# Table of densities of states near the Fermi level for crystals that contain platinum

My calculations with PBEsol in FLEUR gave the densities of states near the Fermi level of the 10 crystals that contain platinum shown in the table. All structures were taken from an earlier relaxation with r2SCAN. Unlike the other columns, the mean atomic mass comes from the formula and not from the calculations.

| crystal | structure | mean atomic mass (u) | DOS within 0.2 eV of the Fermi level (states/eV per atom) |
|---|---|---|---|
| CuPt8 | I4/mmm | 180 | 1.3 |
| PtIr7 | Cmmm | 193 | 1.0 |
| BaPt5 | P6/mmm | 185 | 0.6 |
| Pt4GePb | P-6m2 | 177 | 0.6 |
| HfPtSi2 | Pmc2_1 | 107 | 0.5 |
| MgPt | P2_13 | 110 | 0.4 |
| Nb2PtSi2 | Immm | 87 | 0.4 |
| Al6CoPt | P-6m2 | 52 | 0.4 |
| Ti2Al3PtRu4 | R3m | 78 | 0.3 |
| GaPt | P2_13 | 132 | 0.2 |

I found the highest density of states near the Fermi level for CuPt8, at 1.3 states/eV per atom, while the lowest belongs to GaPt, at 0.2 states/eV per atom. Crystals with a higher mean atomic mass mostly have a higher density of states near the Fermi level as well, though this is a tendency and not a strict rule. An example that breaks the pattern is GaPt compared with Nb2PtSi2. Its mean atomic mass (132 u) is higher than that of Nb2PtSi2 (87 u), and still its density of states near the Fermi level (0.2 states/eV per atom) is lower than the 0.4 states/eV per atom of Nb2PtSi2. A similar mean atomic mass does not mean a similar density of states near the Fermi level here. CuPt8 and Pt4GePb have mean atomic masses of 180 u and 177 u, but densities of states near the Fermi level of 1.3 states/eV per atom and 0.6 states/eV per atom.